**Computed surface energy and mean nearest-neighbour distance for films with (11-20) faces**

For 6 films with (11-20) faces, the table gives the surface energy and mean nearest-neighbour distance as obtained from MACE-MPA-0 calculations carried out with MACE.

```
crystal,crystal structure,film,surface energy (J/m²),mean nearest-neighbour distance (Å)
Bi(11-20),R-3m,13.7 Å,0.29,3.06
Al5In2(11-20),R-3m,6.2 Å,0.49,2.77
CoPt(11-20),WC type,5.4 Å,1.98,2.48
Al3Ga2SbAs4(11-20),R3m,6.1 Å,0.56,2.47
GaP(11-20),wurtzite,5.7 Å,0.65,2.34
LuB2(11-20),P6/mmm,6.4 Å,2.46,1.96
```

The largest mean nearest-neighbour distance in the table belongs to Bi(11-20) (3.06 Å), the smallest to LuB2(11-20) (1.96 Å). As a rule, though not always, a crystal with a larger mean nearest-neighbour distance has a lower surface energy. The trend does not hold for CoPt(11-20) and Al3Ga2SbAs4(11-20). With 2.48 Å, CoPt(11-20) has the larger mean nearest-neighbour distance (against 2.47 Å for Al3Ga2SbAs4(11-20)), but its surface energy is higher: 1.98 J/m² against 0.56 J/m². CoPt(11-20) and Al3Ga2SbAs4(11-20) have nearly the same mean nearest-neighbour distance (2.48 Å and 2.47 Å), but clearly different values of surface energy, 1.98 J/m² and 0.56 J/m².